The following table holds calculated values of the band gap, ionisation energy and electron affinity for 11 films that contain zinc. The calculations were done with HSEsol in the unnamed plane-wave code. Before these calculations, the structures were relaxed with PBEsol.

```
crystal	crystal structure	film	band gap (eV)	ionisation energy (eV)	electron affinity (eV)
Mg2Zn3S5(11-20)	R3m	7.7 Å	3.901	6.93	3.0
Mg2Zn2CdS5(11-20)	R3m	5.9 Å	3.595	6.72	3.1
BaSrZn2S2O2(010)	Amm2	3.9 Å	3.868	5.85	2.0
ScZnAlO4(11-20)	R3m	8.0 Å	4.724	6.95	2.2
ZnO(100)	–	11 Å, Zn at the surface	2.583	6.74	4.2
Zn5Se2S3(100)	C2	17.3 Å	2.272	6.36	4.1
Mg3ZnO4(110)	P4/mmm	10.6 Å	4.053	5.78	1.7
Zn5TeSe4(100)	I-4m2	8.1 Å	2.536	5.92	3.4
Zn3CdO4(100)	–	11 Å, Cd at the surface	2.119	6.55	4.4
MgZn3O4(100)	–	11 Å, Mg at the surface	2.970	6.38	3.4
Zn3Hg2S5(11-20)	R3m	5.9 Å	2.720	6.58	3.9
```

The band gap and the electron affinity broadly run in opposite directions: the crystals with a larger band gap mostly have a smaller electron affinity. Against this tendency, Zn3Hg2S5(11-20) has a larger band gap than Zn5TeSe4(100) (2.720 eV against 2.536 eV) and still a larger electron affinity (3.9 eV against 3.4 eV). The band gap is largest for ScZnAlO4(11-20) (4.724 eV) and smallest for Zn3CdO4(100) (2.119 eV).